# Results for single layers: mean nearest-neighbour distance, electron affinity and in-plane Young's modulus

The table lists mean nearest-neighbour distance, electron affinity and in-plane Young's modulus for 8 single layers. All values were calculated with PBE in SIESTA 5.4.2.

| crystal | mean nearest-neighbour distance (Å) | electron affinity (eV) | in-plane Young's modulus (N/m) |
|---|---|---|---|
| Al2BN3 | 1.59 | 1.837 | 146 |
| GaS | 2.38 | 3.654 | 74 |
| Y2Se3 | 2.82 | 4.455 | 73 |
| PtSnTe4 | 2.79 | 4.785 | 54 |
| Bi2TeSe2 | 2.99 | 4.871 | 54 |
| VCrCl6 | 2.37 | 5.883 | 29 |
| InI | 3.26 | 2.516 | 13 |
| InBr | 3.05 | 2.396 | 13 |

VCrCl6 has the largest electron affinity in the table, 5.883 eV. Al2BN3 has the smallest electron affinity, 1.837 eV. No clear link between electron affinity and in-plane Young's modulus appears in these data.